## Table of lattice parameter c and volume per atom for crystals of space group C222 that contain oxygen

The table lists the lattice parameter c and volume per atom of 14 crystals of space group C222 that contain oxygen. All values were calculated with r2SCAN in VASP 6.6.1.

| crystal | c (Å) | volume per atom (Å³) |
|---|---|---|
| TiGe2O6 | 6.08 | 17.941 |
| ZrSi2O6 | 6.00 | 17.069 |
| HfSi2O6 | 5.97 | 16.804 |
| TiSi2O6 | 5.81 | 15.621 |
| HfSn3O8 | 5.64 | 13.749 |
| ZrHfNb2O8 | 5.64 | 13.639 |
| Zr2TiSnO8 | 5.57 | 13.515 |
| HfNb3O8 | 5.73 | 12.466 |
| Ti2NbMoO8 | 5.50 | 12.321 |
| Si2CO6 | 5.24 | 11.534 |
| Ti2NbWO8 | 5.57 | 11.383 |
| ZrHfSi2O8 | 5.26 | 11.294 |
| V2O | 4.94 | 11.032 |
| GeC2O6 | 5.15 | 10.482 |

Where the volume per atom was larger, the lattice parameter c was mostly larger too. An example that did not follow was HfSn3O8 against HfNb3O8. The volume per atom was 13.749 Å³ for HfSn3O8 and 12.466 Å³ for HfNb3O8, yet the lattice parameter c of HfSn3O8 (5.64 Å) was smaller than that of HfNb3O8 (5.73 Å). The volume per atom ranged from 10.482 Å³ for GeC2O6 to 17.941 Å³ for TiGe2O6. The volume per atom did not change in one direction along the series TiSi2O6 15.621 Å³, ZrSi2O6 17.069 Å³, HfSi2O6 16.804 Å³, although only one element moved down its group.